For 9 sheets that contain selenium, the minimum direct gap and electron affinity come from calculations with r2SCAN in GPAW 26.7.0. The table collects them. All structures come from an earlier relaxation with r2SCAN+D3(BJ).

| crystal | form | minimum direct gap (eV) | electron affinity (eV) |
|---|---|---|---|
| SnSe2 | parallel, Se over a deeper Se | 1.32 | 5.28 |
| Bi2Se3 | 3 layers | 0.72 | 5.04 |
| HfSe2 | single layer | 1.80 | 4.91 |
| MoTeSe | 4 layers | 1.31 | 4.49 |
| BiSbTe2Se | single layer | 1.18 | 4.35 |
| NbSeSBr2 | single layer | 1.50 | 4.34 |
| InSe | single layer | 2.09 | 4.21 |
| AlSe | 4 layers | 2.78 | 3.92 |
| GaSe | 3 layers | 1.89 | 3.69 |

The electron affinity and the minimum direct gap tend to move in opposite directions. A larger electron affinity usually comes with a smaller minimum direct gap. SnSe2 and BiSbTe2Se go against this. SnSe2 has a larger electron affinity (5.28 eV against 4.35 eV), yet its minimum direct gap is larger (1.32 eV against 1.18 eV). The largest minimum direct gap belongs to AlSe, at 2.78 eV. The smallest belongs to Bi2Se3, at 0.72 eV.